### Calculated Young's modulus, bulk modulus, maximum zone-centre phonon frequency without LO shift and Debye temperature of crystals of space group P3m1

Each row of the table is one of 16 crystals of space group P3m1, with its Young's modulus, bulk modulus, maximum zone-centre phonon frequency without LO shift and Debye temperature as obtained from MACE-MPA-0 calculations in MACE.

\begin{tabular}{lrrrr}
\hline
crystal & Young's modulus (GPa) & bulk modulus (GPa) & max. phonon at Γ, no LO shift (cm⁻¹) & elastic Debye temperature (K) \\
\hline
ZrTaNb4N6 & 425.95 & 377 & 552 & 631.83 \\
TiRuMo2N4 & 383.14 & 310 & 573 & 651.73 \\
HfVN2 & 301.06 & 243 & 511 & 511.10 \\
ZrTiCrN3 & 299.54 & 242 & 483 & 652.80 \\
ScAlGaN3 & 290.86 & 225 & 668 & 726.27 \\
Ti3Al2MoN2 & 276.12 & 178 & 517 & 654.41 \\
CoCuAgIr & 151.60 & 151 & 223 & 295.52 \\
NbCo2Cu & 115.12 & 141 & 235 & 314.37 \\
ZnSiCS & 127.92 & 111 & 516 & 481.34 \\
ScGaN2 & 113.08 & 105 & 509 & 435.13 \\
In3CoCu & 99.38 & 87 & 192 & 268.20 \\
Al4B4Sb5As3 & 80.95 & 74 & 500 & 305.29 \\
Zn6TeSe3S2 & 62.59 & 56 & 296 & 260.17 \\
Al8Bi3Sb3P2 & 54.88 & 56 & 390 & 230.66 \\
In2SbP & 51.97 & 50 & 283 & 208.45 \\
MgHg2Te3 & 36.49 & 35 & 235 & 150.57 \\
\hline
\end{tabular}

The maximum zone-centre phonon frequency without LO shift ranges from 192 cm⁻¹ for In3CoCu to 668 cm⁻¹ for ScAlGaN3. Across most of the table, the crystals with a higher maximum zone-centre phonon frequency without LO shift are also the ones with a higher Debye temperature. One exception is ZnSiCS compared with ZrTiCrN3: its maximum zone-centre phonon frequency without LO shift is higher, 516 cm⁻¹ against 483 cm⁻¹, but its Debye temperature of 481.34 K is lower than the 652.80 K of ZrTiCrN3.